Here we compare 7 crystals of space group P4/mmm that contain nitrogen in terms of their elastic constant C13, volume per atom, maximum zone-centre phonon frequency without LO shift and shear modulus. The values were computed with PET-OMat-S, using UPET 0.3.1.

| crystal | C13 (GPa) | volume per atom (Å³) | max. phonon at Γ, no LO shift (cm⁻¹) | shear modulus (GPa) |
|---|---|---|---|---|
| ScInCo6N2 | 113 | 11.36 | 587.6 | 81 |
| Ti2PN | 88 | 12.73 | 500.7 | 93 |
| Lu3InN4 | 90 | 13.35 | 552.5 | 119 |
| Mg6SbPN2 | 50 | 15.73 | 541.3 | 58 |
| Mg6Zn2CN | 41 | 16.39 | 587.1 | 43 |
| Ca6SbPN2 | 21 | 22.11 | 471.6 | 51 |
| Sr6SbPN2 | 17 | 27.36 | 423.1 | 38 |

In this set, no crystal exceeds Lu3InN4 in shear modulus (119 GPa), and none falls below Sr6SbPN2 (38 GPa). The elastic constant C13 and the shear modulus broadly go together: where the elastic constant C13 is higher, the shear modulus is usually higher as well. The tendency breaks down for ScInCo6N2 and Ti2PN: ScInCo6N2 has the higher elastic constant C13 of the two (113 GPa against 88 GPa), yet its shear modulus (81 GPa) is lower than that of Ti2PN (93 GPa). In the series Mg6SbPN2 58 GPa, Ca6SbPN2 51 GPa, Sr6SbPN2 38 GPa, only one element changes, moving down a group of the periodic table, and the shear modulus falls at every step.